Calculations with VASP 6.6.1 at the PBEsol level supply the volume per atom, formation energy and band gap of the 8 crystals of space group Fd-3m that contain lead assembled in the table.

```
crystal   volume per atom (Å³)  formation energy (eV/atom)  band gap (eV)
AuPb4                   31.871                       0.254          0.000
Pb2SeS                  27.038                      -0.544          0.166
PbS2                    25.632                       0.012          0.241
PbSnS2                  24.630                      -0.502          0.000
LiPb                    24.594                      -0.171          0.000
Pb2Bi2O7                14.694                      -1.117          1.791
Ta2Pb2O7                13.925                      -2.328          1.613
Lu2Pb2O7                13.142                      -2.208          0.973
```

On the whole, the formation energy and the band gap move in opposite directions: where the formation energy is higher, the band gap is usually smaller. One pair that goes against it is PbS2 and PbSnS2. Although PbS2 has the higher formation energy, 0.012 eV/atom compared with -0.502 eV/atom, its band gap of 0.241 eV is larger than the 0.000 eV of PbSnS2. Those 3 crystals in the table that contain oxygen show a mean band gap of 1.459 eV, the rest one of 0.081 eV.

The band gaps reported here come from PBEsol, which usually yields values smaller than those measured.